Crystals that contain nitrogen: elastic constant C44 and minimum optical phonon frequency

Below are elastic constant C44 and minimum optical phonon frequency of 10 crystals that contain nitrogen, calculated with SevenNet-0 using SevenNet 0.13.0.

\begin{tabular}{lrr}
\hline
crystal & C44 (GPa) & min. optical phonon at Γ (cm⁻¹) \\
\hline
Sr6TeCN2 (P4/mmm) & 14.89 & -169.07 \\
YGa4N5 (R-3m) & 72.98 & -129.13 \\
HfV3CN3 (P4mm) & 6.11 & 45.11 \\
HfTi2MoN4 (P4mm) & 46.07 & 48.93 \\
WMoN2 (P-3m1) & 101.57 & 74.09 \\
TaNbVN3 (P-6) & 69.74 & 77.28 \\
Hf2TeN2 (P-3m1) & 56.25 & 78.20 \\
Ti2InN3 (P-3m1) & 108.07 & 112.89 \\
TiNb2CN2 (P-6m2) & 90.48 & 117.01 \\
TaNbN2 (P-62m) & 145.63 & 119.27 \\
\hline
\end{tabular}

Of all entries, TaNbN2 has the highest minimum optical phonon frequency (119.27 cm⁻¹) and Sr6TeCN2 the lowest (−169.07 cm⁻¹). Crystals with a higher elastic constant C44 mostly have a higher minimum optical phonon frequency as well.

YGa4N5 and HfTi2MoN4 go against this: YGa4N5 has the higher elastic constant C44 of the two (72.98 GPa against 46.07 GPa), yet its minimum optical phonon frequency is lower, −129.13 cm⁻¹ against 48.93 cm⁻¹. The tendency also fails for WMoN2 and Hf2TeN2. Although WMoN2 has the higher elastic constant C44 of the two (101.57 GPa versus 56.25 GPa), its minimum optical phonon frequency is lower: 74.09 cm⁻¹ against 78.20 cm⁻¹. The mean minimum optical phonon frequency is 104.52 cm⁻¹ among the 3 crystals that contain niobium and 8.72 cm⁻¹ among the others.

A negative phonon frequency in this table marks an imaginary mode, and such a mode shows that the structure is not stable in this form.